**Minimum direct gap and effective hole mass across crystals that contain selenium**

This covers 9 crystals that contain selenium. For each one the table gives minimum direct gap and effective hole mass, calculated with r2SCAN in VASP. Before these runs, the structures were relaxed with a different method, PBE.

| crystal | minimum direct gap (eV) | hole mass (mₑ) |
|---|---|---|
| MgCd5Se3S3 (P3m1) | 1.292 | 0.377 |
| Mn4TeSe3 (Pmm2) | 0.760 | 0.242 |
| Mg2Cd2Te3Se (Amm2) | 1.622 | 0.341 |
| MgPbTeSe (R3m) | 1.410 | 0.297 |
| LaLuSe3 (P2_1/m) | 1.823 | 0.680 |
| NaLiTa2Se6 (R3) | 0.896 | 0.616 |
| LuTa2BiSe8 (Cm) | 0.949 | 0.972 |
| Pb2SeS (R3m) | 1.399 | 0.618 |
| Zn5SeS4 (R3m) | 2.000 | 0.433 |

I looked for a relation between effective hole mass and minimum direct gap. In this table there isn't a clear one. For Pb2SeS the effective hole mass is 0.618 mₑ, for NaLiTa2Se6 it is 0.616 mₑ, so nearly the same. The minimum direct gap is 1.399 eV for Pb2SeS but 0.896 eV for NaLiTa2Se6.